The substitution energy, density of states near the Fermi level and distance to the site's neighbours in this table came from HSE06 calculations run in the unnamed plane-wave code, one for each of the 6 point defects in crystals that contain chromium.

```json
[
  {"crystal": "TiCr2", "crystal structure": "cubic Laves", "defect": "Mo-doped, cell of 24 atoms", "substitution energy (eV)": -0.716, "DOS within 0.4 eV of the Fermi level (states/eV per atom)": 0.41, "mean distance to neighbours (Å)": 2.4734},
  {"crystal": "Cr3Rh", "crystal structure": "Pm-3n", "defect": "Cu-doped, cell of 32 atoms", "substitution energy (eV)": 0.534, "DOS within 0.4 eV of the Fermi level (states/eV per atom)": 0.82, "mean distance to neighbours (Å)": 2.4603},
  {"crystal": "CrRh3", "crystal structure": "Cu3Au type", "defect": "Mo-doped, cell of 32 atoms", "substitution energy (eV)": -0.477, "DOS within 0.4 eV of the Fermi level (states/eV per atom)": 0.74, "mean distance to neighbours (Å)": 2.6692},
  {"crystal": "Cr23C6", "crystal structure": "Fm-3m", "defect": "Mn-doped, cell of 29 atoms", "substitution energy (eV)": 0.930, "DOS within 0.4 eV of the Fermi level (states/eV per atom)": 0.51, "mean distance to neighbours (Å)": 2.0303},
  {"crystal": "NbCr2", "crystal structure": "cubic Laves", "defect": "Fe-doped, cell of 24 atoms", "substitution energy (eV)": 0.557, "DOS within 0.4 eV of the Fermi level (states/eV per atom)": 0.66, "mean distance to neighbours (Å)": 2.4279},
  {"crystal": "TaCr2", "crystal structure": "cubic Laves", "defect": "Mo-doped, cell of 24 atoms", "substitution energy (eV)": -0.670, "DOS within 0.4 eV of the Fermi level (states/eV per atom)": 0.61, "mean distance to neighbours (Å)": 2.5116}
]
```

Looking down the substitution energy column, Mn-doped Cr23C6 came out on top with 0.930 eV, while Mo-doped TiCr2 was at the other end with -0.716 eV. There was a rough trend the other way round: a higher substitution energy tended to come with a smaller distance to the site's neighbours. Mo-doped CrRh3 and Mo-doped TiCr2 were among the cases that broke the trend. With -0.477 eV, Mo-doped CrRh3 had a substitution energy that was higher than the -0.716 eV of Mo-doped TiCr2, and still its distance to the site's neighbours of 2.6692 Å was larger than the 2.4734 Å of Mo-doped TiCr2.